## Volume per atom and formation energy across a set of crystals of space group P-3m1

The table covers 16 crystals of space group P-3m1. For each one it lists the volume per atom and formation energy, as calculated in SevenNet with SevenNet-0.

| crystal | volume per atom (Å³) | formation energy (eV/atom) |
|---|---|---|
| Cs3Sn2PbI9 | 50.495 | -1.107 |
| CoAu5Sn6 | 22.557 | -0.171 |
| In3Pt2 | 20.902 | -0.489 |
| CaCu2S2 | 17.276 | -0.935 |
| Ga3Pt2 | 17.013 | -0.613 |
| Cd3SeO2 | 16.320 | -0.755 |
| HfCu2P2 | 15.389 | -0.626 |
| Eu2O3 | 15.017 | -2.741 |
| Al6CoNi2 | 14.912 | -0.490 |
| CoNiAs2 | 14.096 | -0.310 |
| HfTaC2 | 12.309 | -0.492 |
| ZrNb2C3 | 11.954 | -0.664 |
| HfMoC2 | 11.798 | -0.321 |
| Li2ScAlO4 | 11.423 | -2.647 |
| ZrWN2 | 10.953 | -0.824 |
| ZrTi2N3 | 10.494 | -1.718 |

Sorting the table by formation energy does not put the volume per atom in any recognisable order. The highest formation energy in the table belongs to CoAu5Sn6, at -0.171 eV/atom, and the lowest to Eu2O3, at -2.741 eV/atom. Among the crystals that contain oxygen, of which there are 3, the formation energy averages -2.048 eV/atom. The rest of the table averages -0.674 eV/atom.